The following table reports calculated values of the lattice parameter a and bulk modulus for 9 crystals with the bcc structure, obtained at the LDA level in CP2K 2026.2.

| crystal | a (Å) | bulk modulus (GPa) |
|---|---|---|
| K | 5.12 | 4.23 |
| Na | 4.11 | 9.02 |
| Bi | 3.90 | 61.12 |
| Sb | 3.73 | 69.16 |
| As | 3.29 | 97.95 |
| V | 2.93 | 208.17 |
| Fe | 2.77 | 244.45 |
| Mo | 3.11 | 301.92 |
| Cr | 2.79 | 313.58 |

On the whole, the lattice parameter a and the bulk modulus move in opposite directions: where the lattice parameter a is larger, the bulk modulus is usually lower. A counterexample is provided by Mo, whose lattice parameter a is larger than that of V (3.11 Å against 2.93 Å) while its bulk modulus is higher (301.92 GPa against 208.17 GPa). The lattice parameter a spans the range from 2.77 Å for Fe to 5.12 Å for K.